Using LDA in GPAW, we calculate the mean nearest-neighbour distance, maximum atomic spin moment and density of states near the Fermi level for each of 11 single layers. The table shows the values.

```
crystal   mean nearest-neighbour distance (Å)  max. spin moment of an atom (μB)  DOS within 0.2 eV of the Fermi level (states/eV per atom)
FeBi2Se4                                 2.71                              3.08                                                      0.873
MnGe2Te4                                 2.68                              2.59                                                      0.464
CrTe2                                    2.62                              2.28                                                      0.778
VTeSe                                    2.51                              0.65                                                      0.685
MnGe2Se4                                 2.49                              2.61                                                      0.365
CrPI                                     2.45                              1.91                                                      0.745
CrSe2                                    2.42                              1.95                                                      1.158
HfVSeS3                                  2.39                              0.33                                                      0.602
CoWS2Br2                                 2.37                              0.44                                                      0.799
VPtSn2S8                                 2.37                              0.84                                                      0.294
VS2                                      2.31                              0.00                                                      0.767
```

The maximum atomic spin moment is largest for FeBi2Se4, at 3.08 μB, and smallest for VS2, at 0.00 μB. As a tendency, the table pairs a larger mean nearest-neighbour distance with a larger maximum atomic spin moment. The tendency does not hold for VTeSe and CrSe2. Although VTeSe has the larger mean nearest-neighbour distance of the two, 2.51 Å against 2.42 Å, its maximum atomic spin moment of 0.65 μB is smaller than the 1.95 μB of CrSe2.